Take 6 crystals of space group Pm that contain carbon. Their volume per atom, density of states near the Fermi level and lattice parameter b were worked out with LDA in CP2K 2026.2, and that is what the table shows. Unlike the other columns, the mean atomic mass follows from the formula alone.

```
crystal    volume per atom (Å³)  mean atomic mass (u)  DOS within 0.2 eV of the Fermi level (states/eV per atom)   b (Å)
Si3GeSnC3                  13.5                  39.0                                                      0.094  3.3096
Si3Sn2C3                   16.2                  44.7                                                      0.259  2.6623
Si6GeC                     17.0                  31.6                                                      0.085  3.5891
Si4Sn3C                    21.0                  60.1                                                      0.183  3.8118
GePb6C                     26.2                 166.0                                                      0.417  3.4903
GeSn6C                     26.5                  99.6                                                      0.222  4.1920
```

GeSn6C comes out with the largest lattice parameter b in the table, 4.1920 Å, while Si3Sn2C3 has the smallest, 2.6623 Å. There is a tendency here: where the volume per atom is larger, the lattice parameter b is usually larger too. Compare Si3Sn2C3 with Si3GeSnC3. The volume per atom is larger for Si3Sn2C3 (16.2 Å³ against 13.5 Å³), but the lattice parameter b of Si3Sn2C3 is smaller (2.6623 Å against 3.3096 Å). For GePb6C and GeSn6C the volume per atom barely differs (26.2 Å³, 26.5 Å³), whereas the lattice parameter b clearly does (3.4903 Å, 4.1920 Å).